**Lattice parameter a, minimum direct gap and density of crystals of space group P6_3/mmc that contain sulfur**

For 8 crystals of space group P6_3/mmc that contain sulfur, the lattice parameter a, minimum direct gap and density were calculated with r2SCAN+D3(BJ) using VASP, and the results are collected below.

```
crystal   a (Å)  minimum direct gap (eV)  density (g/cm³)
Li2S     3.9960                      4.3            1.875
WS2      3.1688                      1.9            7.641
MoS2     3.1690                      1.8            4.961
InS      3.8701                      1.3            4.609
HfS2     3.5139                      1.2            6.076
ZrS2     3.5623                      1.1            3.804
SnS2     3.5721                      0.6            4.459
GaInS3   3.9485                      0.4            4.465
```

Of all the crystals listed, Li2S comes out with the largest lattice parameter a (3.9960 Å), while WS2 has the smallest (3.1688 Å). A higher density tends to come with a smaller lattice parameter a in this table. It does not hold for InS and ZrS2. Here the crystal with the higher density, InS (4.609 g/cm³ against 3.804 g/cm³), is also the one whose lattice parameter a is larger (3.8701 Å against 3.5623 Å).